### Maximum gap near the Fermi level, change in volume per atom and distance to the site's neighbours of point defects in crystals that contain magnesium

For each of 18 point defects in crystals that contain magnesium, the maximum gap near the Fermi level, change in volume per atom and distance to the site's neighbours were calculated with r2SCAN in VASP and entered in the table below.

| crystal | crystal structure | defect | max. gap near the Fermi level (eV) | change in volume (%) | mean distance to neighbours (Å) |
|---|---|---|---|---|---|
| MgCdHgS3 | P3m1 | In-doped, cell of 24 atoms | 1.237 | 1.297 | 2.504 |
| MgScGaO4 | R3m | Al-doped, cell of 28 atoms | 3.518 | 0.191 | 1.797 |
| MgTiNi2Sb2 | I-42d | 25% Te | 0.417 | 0.510 | 2.828 |
| MgCd4Te4Se | Cm | 12.5% Sb | 1.049 | -0.303 | 2.781 |
| Mg2AlAgS4 | I-42m | Zn-doped, cell of 40 atoms | 2.908 | -0.742 | 2.356 |
| MgHgTeSe | R3m | Sb-doped, cell of 28 atoms | 0.753 | 1.071 | 2.744 |
| MgMoO4 | P2/c | 6.25% P | 1.038 | 8.432 | 2.201 |
| Mg3SeS2 | P3m1 | Br-doped, cell of 24 atoms | 2.878 | 2.643 | 2.871 |
| Mg3ZnGe2O8 | R-3m | Si-doped, cell of 28 atoms | 3.351 | -1.672 | 1.672 |
| MgF2 | P4_2/mnm | Zn-doped, cell of 24 atoms | 6.797 | 1.031 | 2.028 |
| MgZnCd2S4 | Pm | 12.5% Cl | 1.835 | 2.144 | 2.644 |
| Cs2MgZnF6 | Fm-3m | Cu-doped, cell of 40 atoms | 3.527 | 0.686 | 2.121 |
| MgCN2 | P6_3/mmc | 5.56% B | 4.018 | 0.146 | 1.324 |
| MgHgSe2 | P6_3mc | Br-doped, cell of 32 atoms | 0.465 | 2.459 | 2.951 |
| MgZrTiO5 | Amm2 | 10% N | 1.183 | 1.501 | 2.110 |
| Mg2SiO4 | Cmc2_1 | B-doped, cell of 42 atoms | 4.071 | 2.022 | 2.044 |
| KMgH3 | cubic perovskite | Rb-doped, cell of 40 atoms | 3.143 | 1.073 | 2.855 |
| MgCdTe2 | R3m | P-doped, +0.75% biaxial strain in the (0001) plane, cell of 28 atoms | 1.772 | -1.300 | 2.521 |

Br-doped MgHgSe2 shows the largest distance to the site's neighbours in the table (2.951 Å), MgCN2 with 5.56% B the smallest (1.324 Å). On the whole, the distance to the site's neighbours is smaller where the maximum gap near the Fermi level is larger. A departure from this is found for Rb-doped KMgH3 and MgMoO4 with 6.25% P. Although the maximum gap near the Fermi level of Rb-doped KMgH3 is larger (3.143 eV versus 1.038 eV), its distance to the site's neighbours is larger (2.855 Å versus 2.201 Å). Dividing the table by whether the crystals contain selenium gives a mean distance to the site's neighbours of 2.837 Å for the 4 that do and 2.215 Å for those that do not. For MgCN2 with 5.56% B and B-doped Mg2SiO4 the maximum gap near the Fermi level is nearly equal (4.018 eV, 4.071 eV), while the distance to the site's neighbours differs markedly (1.324 Å, 2.044 Å).